Below are 11 crystals that contain carbon with their shear modulus, bulk modulus, density and formation energy. All values were calculated with PET-OMAD-S using UPET.

```
crystal       structure  shear modulus (GPa)  bulk modulus (GPa)  density (g/cm³)  formation energy (eV/atom)
HfTa4C5            C2/m                160.6               291.0           14.327                     -0.7813
Ta3Mo3CN5            P2                187.0               331.2           12.241                     -0.8911
Hf3VC2N2           P3m1                104.8               235.7           11.667                     -0.7992
Hf3AlC             Cmcm                 80.0               129.0           11.197                     -0.6409
TiWCN               R3m                167.6               291.6           10.836                     -0.8195
HfNbAlC           P-3m1                 95.4               142.5            8.425                     -0.6419
Ta2Al3C4       P6_3/mmc                145.5               213.9            8.215                     -0.3229
HfNb3C4           P-43m                 57.1               193.0            7.364                     -0.0531
Zr3Hf3Al6C10      P-3m1                147.6               195.4            6.932                     -0.6125
Nb4C5              I4/m                167.3               234.4            6.766                     -0.0817
VSiC2            P6_3mc                 99.5               205.2            3.940                      0.0757
```

In most cases, the crystals with a higher density show a lower formation energy. Not every pair fits. The density of HfTa4C5 is higher than that of TiWCN (14.327 g/cm³ against 10.836 g/cm³), and still the formation energy of HfTa4C5 is higher (-0.7813 eV/atom against -0.8195 eV/atom). The highest formation energy in the table belongs to VSiC2, at 0.0757 eV/atom, and the lowest formation energy belongs to Ta3Mo3CN5, at -0.8911 eV/atom. The 3 crystals that contain nitrogen have a mean formation energy of -0.8366 eV/atom, the others one of -0.3823 eV/atom.